## Computed band gap, density and lattice parameter a across crystals of space group Imm2 that contain arsenic

None of the values below were measured. The band gap, density and lattice parameter a of these 9 crystals of space group Imm2 that contain arsenic were calculated with LDA in SIESTA. Mean atomic mass comes straight from the formula rather than from the calculations.

```
crystal,mean atomic mass (u),band gap (eV),density (g/cm³),a (Å)
Ga3AsP2,57.67,1.3,4.614,3.89
Al3AsP2,36.30,1.3,2.880,3.90
Al2BAs3,48.26,0.7,4.154,3.74
Ga2B3AsN4,30.28,0.5,5.446,2.93
In3AsP2,80.22,0.3,5.150,4.19
In2BSbAs2,85.34,0.2,5.903,4.04
Ga3AsN2,52.02,0.0,6.072,3.41
In3SbAs2,102.68,0.0,5.728,4.39
Ga5As3N2,60.14,0.0,5.802,3.65
```

The 3 crystals that contain phosphorus have a mean band gap of 1.0 eV, the others one of 0.2 eV. As a rule, the band gap falls as the density rises in this table. The tendency has exceptions, among them In2BSbAs2 and In3SbAs2. Although the density of In2BSbAs2 is higher, at 5.903 g/cm³ against 5.728 g/cm³, its band gap is larger: 0.2 eV against 0.0 eV.